I ran PBEsol+D3(BJ) calculations in VASP for 9 films that contain arsenic and collected their band gap, electron affinity and ionisation energy in the table below. The structures were relaxed beforehand with PBEsol, not with the method used here.

| crystal | crystal structure | film | band gap (eV) | electron affinity (eV) | ionisation energy (eV) |
|---|---|---|---|---|---|
| InBAsP(11-20) | P3m1 | 3.7 Å | 1.014 | 4.37 | 5.4 |
| Cd2AsBr(11-20) | P3m1 | 6.7 Å | 1.114 | 4.19 | 5.3 |
| AlGa3In2As6(10-10) | P31m | 6.1 Å | 0.760 | 4.44 | 5.2 |
| GaAlAs2(010) | Pmc2_1 | 6.9 Å | 1.311 | 3.87 | 5.2 |
| GaAs(110) | zinc blende | 6.0 Å | 0.160 | 4.85 | 5.0 |
| In2AsN(11-20) | P3m1 | 7.7 Å | 0.383 | 4.55 | 4.9 |
| Al3InSb3As(11-20) | R3m | 13.0 Å | 0.344 | 4.39 | 4.7 |
| CdAs(010) | Pbca | 11.7 Å | 0.434 | 4.20 | 4.6 |
| GaInBiAs(11-20) | R3m | 11.0 Å | 0.315 | 4.08 | 4.4 |

GaAlAs2(010) has the largest band gap in the table, 1.311 eV, and GaAs(110) has the smallest band gap, 0.160 eV. On the whole, the band gap is larger where the ionisation energy is higher. I note GaAs(110) against CdAs(010) as an exception: the ionisation energy is 5.0 eV vs. 4.6 eV, so the ionisation energy of GaAs(110) is higher, while its band gap, 0.160 eV, is smaller than the 0.434 eV I get for CdAs(010).